Progress table: band gap and electron affinity of films with (10-10) faces

Below are the band gap and electron affinity for 8 films with (10-10) faces. I obtained every value from PBEsol calculations run in VASP. The crystal structures used here had already been relaxed with PBE before I ran these calculations.

| crystal | crystal structure | film | band gap (eV) | electron affinity (eV) |
|---|---|---|---|---|
| MgS(10-10) | P6_3mc | 7.0 Å | 2.7 | 3.9 |
| HgSe(10-10) | P3_221 | 12.4 Å | 1.3 | 4.5 |
| AlN(10-10) | wurtzite | 5.4 Å | 2.5 | 3.2 |
| Pb6SeS5(10-10) | P-3m1 | 3.7 Å | 0.9 | 3.7 |
| BaLiBi(10-10) | P-62m | 21.8 Å | 0.4 | 2.2 |
| SiC(10-10) | wurtzite | 10.7 Å, H-capped | 2.6 | 2.3 |
| ZnSe(10-10) | wurtzite | 3.5 Å | 2.2 | 3.6 |
| GaAs(10-10) | wurtzite | 14.1 Å | 0.6 | 4.3 |

The electron affinity ranges from 2.2 eV for BaLiBi(10-10) to 4.5 eV for HgSe(10-10). In this table, the band gap and the electron affinity show no clear connection. The mean electron affinity differs between the two groups, at 3.9 eV for the 3 crystals that contain selenium and 3.2 eV for all others.